**Crystals of space group Cmcm that contain oxygen: calculated mean nearest-neighbour distance, formation energy and density**

For 10 crystals of space group Cmcm that contain oxygen, we calculated the mean nearest-neighbour distance, formation energy and density with PBEsol, using GPAW 26.7.0, and the results are collected in the table below. Unlike the other columns, the mean atomic mass comes from the formula rather than from the calculations.

| crystal | mean nearest-neighbour distance (Å) | formation energy (eV/atom) | mean atomic mass (u) | density (g/cm³) |
|---|---|---|---|---|
| NaVNiO4 | 1.8135 | -1.77 | 28 | 4.13 |
| MgTeO4 | 1.8552 | -1.53 | 36 | 4.51 |
| NbCuO3 | 2.0159 | -1.89 | 41 | 6.28 |
| CdAgPO4 | 1.7609 | -1.51 | 45 | 6.05 |
| BaTe2O6 | 2.0097 | -1.66 | 54 | 6.20 |
| K2PbO3 | 2.2531 | -1.27 | 56 | 4.96 |
| Rb2PbO3 | 2.3144 | -1.26 | 71 | 5.85 |
| SrNiTeO | 2.2246 | -1.14 | 72 | 5.83 |
| PbSbClO2 | 2.3826 | -1.35 | 79 | 7.19 |
| Cs2PbO3 | 2.3801 | -1.28 | 87 | 6.54 |

The mean nearest-neighbour distance ranges from 1.7609 Å for CdAgPO4 up to 2.3826 Å for PbSbClO2. In general, the mean atomic mass is higher where the mean nearest-neighbour distance is larger, although the trend is not strict. An exception is MgTeO4: its mean nearest-neighbour distance is larger than that of CdAgPO4 (1.8552 Å against 1.7609 Å), yet its mean atomic mass is lower (36 u against 45 u). In the series K2PbO3 2.2531 Å, Rb2PbO3 2.3144 Å, Cs2PbO3 2.3801 Å, where one element is replaced by the next one down its group, the mean nearest-neighbour distance rises at each step.